Results for crystals that contain magnesium: minimum direct gaps

I computed the minimum direct gaps for 9 crystals that contain magnesium with r2SCAN, using VASP, and collect the results in the following table. Before these calculations, I relaxed the crystal structures with PBEsol. The column of mean atomic mass needs no calculation, since the formula determines it.

```
crystal	minimum direct gap (eV)	mean atomic mass (u)
Mg6SiO8 (P6_3mc)	1.016	20.1
MgZrB2O6 (R-3)	4.983	23.3
MgTiO3 (cubic perovskite)	3.035	24.0
Mg2ZrTiO6 (Fm-3m)	1.877	28.4
Mg5ZnS6 (Cmmm)	2.192	31.6
Mg3SnO4 (Cm)	2.374	32.0
MgNb2O6 (P4_2/mnm)	2.642	34.0
MgHf2O5 (Cmcm)	5.518	57.7
Mg2Zn2Te3S (Pm)	1.063	74.3
```

I find the largest minimum direct gap for MgHf2O5 (5.518 eV) and the smallest for Mg6SiO8 (1.016 eV). Sorting the crystals by mean atomic mass does not bring their minimum direct gap into any recognisable order.